Values of outward shift of the neighbours and maximum shift of a host atom in point defects in crystals that contain indium

The following table gives calculated outward shift of the neighbours and maximum shift of a host atom for 18 point defects in crystals that contain indium. The calculations used PET-OMat-S as implemented in UPET 0.3.1.

| crystal | crystal structure | defect | mean outward shift of neighbours (Å) | max. shift of a host atom (Å) |
|---|---|---|---|---|
| Zr3AlIn2 | P4/mmm | Al-on-Zr antisite (next to 8 In and 4 Zr), cell of 24 atoms | 0.00 | 0.041 |
| MgAlInO4 | R3m | In-on-Mg antisite, cell of 28 atoms | 0.10 | 0.132 |
| AlGaIn3As5 | R3m | In-on-As antisite (next to 3 Al and 1 In), cell of 30 atoms | 0.15 | 0.177 |
| GaInAsP | P3m1 | Ga-on-As antisite (next to 3 Ga and 1 In), cell of 32 atoms | 0.00 | 0.035 |
| ScAl2InN4 | P3m1 | Sc-on-Al antisite (site 2 of 2), cell of 32 atoms | 0.12 | 0.132 |
| Ga2In5P7 | Imm2 | P vacancy (site 1 of 4), cell of 27 atoms | -0.09 | 0.478 |
| In4SbAs3 | Cm | Sb-on-As antisite (site 2 of 4), cell of 32 atoms | 0.12 | 0.155 |
| YSc2InN4 | Pmm2 | Sc-on-Y antisite, +2% biaxial strain in the (001) plane, cell of 32 atoms | -0.07 | 0.082 |
| ZnIn2O4 | spinel | Zn-on-In antisite, cell of 28 atoms | -0.03 | 0.062 |
| ScInN2 | R-3m | N vacancy, +1.6% biaxial strain in the (0001) plane, cell of 27 atoms | 0.02 | 0.147 |
| Al2In3As3P2 | R3m | As vacancy (site 2 of 3), cell of 29 atoms | -0.09 | 0.571 |
| GaInSbAs | P3m1 | Sb-on-Ga antisite, cell of 36 atoms | 0.21 | 0.255 |
| AlIn2Sb2P | P3m1 | In vacancy (next to 1 P and 3 Sb), cell of 23 atoms | -0.42 | 0.520 |
| TiInF4 | P-43m | Ti-on-In antisite, cell of 24 atoms | -0.53 | 0.529 |
| Ga3In2N5 | R3m | N vacancy (site 2 of 5), cell of 29 atoms | 0.00 | 0.227 |
| In5AgSe4S4 | P-42m | S-on-Se antisite, cell of 28 atoms | -0.05 | 0.085 |
| GaInP2 | P3m1 | P vacancy (next to 3 Ga and 1 In), cell of 35 atoms | 0.00 | 0.740 |
| Y2ScInN4 | R-3m | Sc-on-Y antisite, cell of 32 atoms | -0.07 | 0.069 |

The table shows no clear relation between the outward shift of the neighbours and the maximum shift of a host atom. The Sb-on-Ga antisite in GaInSbAs shows the largest outward shift of the neighbours in the table (0.21 Å), while the Ti-on-In antisite in TiInF4 shows the smallest outward shift of the neighbours (-0.53 Å).